In a series of GPAW calculations with LDA, the density, lattice parameter b and lattice parameter a were determined for 6 crystals of space group Pm that contain carbon, and the table summarizes the outcome. The mean atomic mass listed for each crystal follows from its formula alone and does not come from the calculations.

| crystal | density (g/cm³) | b (Å) | mean atomic mass (u) | a (Å) |
|---|---|---|---|---|
| Si3GeSnC3 | 4.8 | 3.3032 | 38.95 | 5.631 |
| Si3Ge4C | 4.4 | 3.6906 | 48.35 | 6.450 |
| Si3Ge8C | 4.8 | 3.7957 | 56.44 | 6.600 |
| TaSiC2 | 8.2 | 3.1822 | 58.26 | 5.655 |
| Ge8Sn3C | 5.8 | 3.9451 | 79.10 | 7.038 |
| Ge8Pb3C | 7.1 | 3.9934 | 101.22 | 7.362 |

- Crystals with a larger lattice parameter b tend to have a larger lattice parameter a as well, although the trend is not strict.
- An exception to the trend appears when Si3GeSnC3 is compared with TaSiC2. The lattice parameter b of Si3GeSnC3, 3.3032 Å, is larger than that of TaSiC2, 3.1822 Å, and still its lattice parameter a is smaller, 5.631 Å against 5.655 Å.
- Within the table, Ge8Pb3C has the largest lattice parameter b, at 3.9934 Å, while TaSiC2 has the smallest, at 3.1822 Å.